**Crystals of space group P2/m: calculated minimum direct gap, mean nearest-neighbour distance, effective hole mass and formation energy**

The following table summarizes calculated minimum direct gap, mean nearest-neighbour distance, effective hole mass and formation energy for 9 crystals of space group P2/m. The calculations employed r2SCAN+rVV10 as implemented in VASP 6.6.1.

| crystal | minimum direct gap (eV) | mean nearest-neighbour distance (Å) | hole mass (mₑ) | formation energy (eV/atom) |
|---|---|---|---|---|
| ScAgBr4 | 1.66 | 2.681 | 1.048 | -1.6182 |
| PtSnS4 | 1.60 | 2.425 | 0.860 | -0.5636 |
| PtSnSe2S2 | 1.36 | 2.471 | 0.538 | -0.5271 |
| HfPtS4 | 1.20 | 2.440 | 0.657 | -1.1127 |
| ScAgI4 | 1.12 | 2.910 | 0.672 | -1.2820 |
| HfPt2SnSe8 | 0.99 | 2.560 | 0.491 | -0.6815 |
| TiPtS4 | 0.80 | 2.406 | 0.572 | -0.9731 |
| HfPdS4 | 0.74 | 2.442 | 0.576 | -1.0307 |
| Cu7AuO4 | 0.65 | 1.855 | 0.384 | -0.4489 |

Of all entries, Cu7AuO4 shows the highest formation energy, -0.4489 eV/atom, whereas the formation energy of ScAgBr4, -1.6182 eV/atom, is the lowest. In general, the formation energy is lower where the effective hole mass is larger, although the relation is not strict.

One departure from the trend concerns PtSnS4 and HfPdS4: the effective hole mass of PtSnS4 is larger (0.860 mₑ versus 0.576 mₑ), yet its formation energy (-0.5636 eV/atom) is higher than that of HfPdS4 (-1.0307 eV/atom). The 3 crystals that contain tin have a mean formation energy of -0.5907 eV/atom, compared with -1.0776 eV/atom for the remaining entries.